Reading a table of crystals of three elements: net spin moment per atom and density of states near the Fermi level

The net spin moment per atom and density of states near the Fermi level of 10 crystals of three elements appear in the table that follows. They come from calculations with PBEsol+SOC, carried out in VASP. Before these calculations were made, each structure was relaxed using PBEsol. Unlike the other columns, the mean atomic mass needs no calculation beyond the formula itself.

| crystal | structure | net moment per atom (μB) | DOS within 0.2 eV of the Fermi level (states/eV per atom) | mean atomic mass (u) |
|---|---|---|---|---|
| SmB5C | P4mm | 0.8 | 1.16 | 30.92 |
| DyGa5Co | P4/mmm | 0.6 | 1.02 | 81.44 |
| Co6NiPd | Pmm2 | 1.4 | 0.97 | 64.84 |
| FeNiSb | P-62m | 0.7 | 0.91 | 78.77 |
| CaRh2O6 | P-31m | 0.2 | 0.81 | 37.99 |
| Mn4Co3Pd | P4/mmm | 2.1 | 0.78 | 62.87 |
| SrCrO2 | P4/mmm | 0.7 | 0.73 | 42.90 |
| SrNiO2 | P4/mmm | 0.1 | 0.70 | 44.58 |
| Sc2AlCo | P4/mmm | 0.1 | 0.53 | 43.96 |
| Cr2CoSe4 | C2/m | 1.0 | 0.51 | 68.40 |

No clear tendency links the net spin moments per atom to the densities of states near the Fermi level of these crystals. Averaged over the 3 crystals that contain oxygen, the net spin moment per atom comes to 0.3 μB, compared with 1.0 μB for the rest.